# Density and mean nearest-neighbour distance across a set of crystals that contain germanium

For this exercise we calculated the density and mean nearest-neighbour distance of 10 crystals that contain germanium with PBE, using Quantum ESPRESSO 7.5, and collected the results in the table. Unlike the other values, the mean atomic mass needs no calculation beyond the formula.

| crystal | structure | density (g/cm³) | mean nearest-neighbour distance (Å) | mean atomic mass (u) |
|---|---|---|---|---|
| Li8SiGeO8 | Amm2 | 2.76 | 1.82 | 16 |
| Si6GeC | Pm | 2.93 | 2.16 | 32 |
| Ca5Ge3H | I4/mcm | 3.19 | 2.58 | 47 |
| Si7GeC6 | Imm2 | 3.50 | 1.93 | 24 |
| GeSnO4 | P2_1 | 4.16 | 1.84 | 43 |
| GeSb2S4 | I-4m2 | 4.47 | 2.72 | 63 |
| Si2GeSnO8 | Immm | 5.44 | 1.84 | 31 |
| Ge2TeSe | Pm | 5.57 | 2.70 | 88 |
| Ti2Co3Si3Ge | Amm2 | 6.04 | 2.38 | 48 |
| BaPtGe | P-6m2 | 8.29 | 2.85 | 135 |

In most cases, the crystal with the higher mean atomic mass also has the higher density. A counterexample is found in Ca5Ge3H and Si2GeSnO8: 47 u against 31 u in mean atomic mass, so Ca5Ge3H has the higher mean atomic mass, but 3.19 g/cm³ against 5.44 g/cm³ in density, so its density is lower. The lower density of Ca5Ge3H comes from how much space its atoms occupy. Its volume per atom is 24.2 Å³, compared with 9.5 Å³ for Si2GeSnO8, and this outweighs its heavier atoms. Because density is mean atomic mass over volume per atom, nothing more is needed to explain the result. No crystal in the table exceeds BaPtGe in density (8.29 g/cm³), and none falls below Li8SiGeO8 (2.76 g/cm³).